## Crystals that contain sulfur: calculated maximum atomic spin moments

Listed below are 9 crystals that contain sulfur together with their maximum atomic spin moments. These values were obtained from r2SCAN+D3(BJ) calculations in the unnamed plane-wave code. The geometries were taken from an earlier relaxation with PBE+D3(BJ). The values of mean atomic mass were taken from the formulas and are not outputs of the calculations.

```
crystal    structure  mean atomic mass (u)  max. spin moment of an atom (μB)
ZrReTe2S2      P-6m2                  99.5                              0.31
VReTe2S2       P-6m2                  92.7                              0.96
TaReW2S8       P-6m2                  82.6                              0.49
VMoTe2S2        P3m1                  77.7                              0.84
ReW2MoS8       P-6m2                  75.5                              0.53
VPtS4           P2/m                  62.4                              1.21
VWS4           P-6m2                  60.5                              0.85
HfVS4           C2/m                  59.6                              1.13
VSn2S6         P-3m1                  53.4                              1.28
```

The data indicate that maximum atomic spin moment and mean atomic mass tend to move in opposite directions. A larger maximum atomic spin moment is mostly accompanied by a lower mean atomic mass. This does not hold for VReTe2S2 and ReW2MoS8. The maximum atomic spin moment is 0.96 μB for VReTe2S2 and 0.53 μB for ReW2MoS8, whereas the mean atomic mass is 92.7 u for VReTe2S2 and 75.5 u for ReW2MoS8, so that the mean atomic mass of VReTe2S2 is higher. At 1.28 μB, the maximum atomic spin moment of VSn2S6 is the largest in this set. That of ZrReTe2S2, at 0.31 μB, is the smallest.